Here we look at 8 crystals of space group P2/m. Their volume per atom and density were calculated with SevenNet-l3i5, using SevenNet, and are collected in the table. No calculation is needed for the mean atomic mass, which is determined by the formula alone.

```
crystal    volume per atom (Å³)  mean atomic mass (u)  density (g/cm³)
TaNbMo2                    17.0                116.44           11.384
CsLuSeS                    30.1                104.73            5.782
FeNiPd2                    13.7                 81.84            9.945
AlGaAg2O4                  12.0                 47.06            6.533
YScGaInN4                  12.4                 46.80            6.244
HfGe3O8                    10.5                 43.70            6.932
Ti3NbO8                    11.1                 30.37            4.543
Li2FeCoO4                   8.9                 24.08            4.496
```

Crystals with a higher density mostly have a higher mean atomic mass as well. Check HfGe3O8 and CsLuSeS for yourself. HfGe3O8 has the higher density (6.932 g/cm³, against 5.782 g/cm³ for CsLuSeS), yet its mean atomic mass (43.70 u) is lower than that of CsLuSeS (104.73 u). The volume per atom of CsLuSeS is 30.1 Å³, compared with 10.5 Å³ for HfGe3O8. This difference outweighs the heavier atoms of CsLuSeS, and it explains why CsLuSeS is the less dense crystal.